Computed ionisation energy and electron affinity of films with (11-20) faces that contain selenium

This page collects the ionisation energy and electron affinity of 11 films with (11-20) faces that contain selenium, as calculated with r2SCAN in VASP.

| crystal | crystal structure | film | ionisation energy (eV) | electron affinity (eV) |
|---|---|---|---|---|
| Mg2TeSe(11-20) | – | 8 Å, Te at the surface | 6.34 | 3.048 |
| HfSe(11-20) | WC type | 7.0 Å | 3.57 | 3.427 |
| MnZn4Se5(11-20) | R3m | 4.1 Å | 5.68 | 3.649 |
| Zn2CdSeS2(11-20) | P3m1 | 5.9 Å | 6.11 | 3.668 |
| GeSnTeSe(11-20) | R3m | 4.2 Å | 4.94 | 3.844 |
| Sn3Te2Se(11-20) | P-3m1 | 8.7 Å | 4.69 | 3.852 |
| GeSn4Te4Se(11-20) | R3m | 8.7 Å | 4.80 | 3.955 |
| BeCdHgSe3(11-20) | P3m1 | 6.1 Å | 5.94 | 4.137 |
| CdHgTeSe(11-20) | P3m1 | 6.8 Å | 5.72 | 4.151 |
| Cd5SeS4(11-20) | R3m | 8.3 Å | 6.19 | 4.165 |
| CdHgSeS(11-20) | P3m1 | 6.4 Å | 6.05 | 4.183 |

In this set, Mg2TeSe(11-20) has the smallest electron affinity, at 3.048 eV, and CdHgSeS(11-20) the largest electron affinity, at 4.183 eV. Set against each other, the ionisation energy and the electron affinity of these crystals show no clear connection. The mean electron affinity is 4.157 eV for the 3 crystals that contain mercury and 3.701 eV for all the others.